# Crystals that contain arsenic: minimum optical phonon frequency, density of states near the Fermi level and volume per atom

The unnamed code was used to calculate minimum optical phonon frequency, density of states near the Fermi level and volume per atom at the PBE level for 20 crystals that contain arsenic, and the table reports the values obtained.

```
crystal     structure  min. optical phonon at Γ (cm⁻¹)  DOS within 0.2 eV of the Fermi level (states/eV per atom)  volume per atom (Å³)
LaRu2As2       I4/mmm                               88                                                      0.532                  19.2
SrPtAs       P6_3/mmc                               48                                                      0.646                  24.2
Ta2AsP           Imm2                              127                                                      0.139                  16.7
BaRu2As2       I4/mmm                               73                                                      0.362                  21.7
CrAsO4            I-4                             -460                                                      0.668                  17.5
GaIn2As2N        Imm2                               48                                                      0.108                  22.4
TiMnSbAs         P3m1                              146                                                      0.689                  18.9
GaCoCuAs       Pmn2_1                               90                                                      0.403                  14.2
Al2GaAsN2        Imm2                              118                                                      0.142                  14.1
LiZnFe2As2       P4mm                              116                                                      0.543                  14.4
GaInBAs3         P3m1                               45                                                      0.051                  22.2
In3BAs2P2         R3m                               37                                                      0.037                  24.1
GaB2Sb2As        P3m1                               49                                                      0.168                  20.2
MgAl2As2         R-3m                               81                                                      0.054                  21.9
MgGa2As2         R-3m                               68                                                      0.095                  22.0
SrPd2As2       P4/mmm                               86                                                      0.400                  20.7
Hg2AsBr          R-3m                               16                                                      0.356                  26.6
NbAs2          I4/mmm                              159                                                      0.495                  16.9
GaSbAs2         P-4m2                               39                                                      0.464                  29.0
LaPd2As2       P4/mmm                               76                                                      0.385                  20.2
```

Of all entries, NbAs2 has the highest minimum optical phonon frequency, 159 cm⁻¹, and CrAsO4 the lowest, -460 cm⁻¹. In general, where the volume per atom is larger, the minimum optical phonon frequency is lower. MgGa2As2 and CrAsO4 deviate from this tendency. MgGa2As2 has the larger volume per atom of the two (22.0 Å³ against 17.5 Å³), yet its minimum optical phonon frequency is higher than that of CrAsO4 (68 cm⁻¹ against -460 cm⁻¹).

Phonon frequencies are tabulated in the usual convention, with imaginary frequencies entered as negative numbers. Any negative entry therefore marks the structure as unstable in its present form.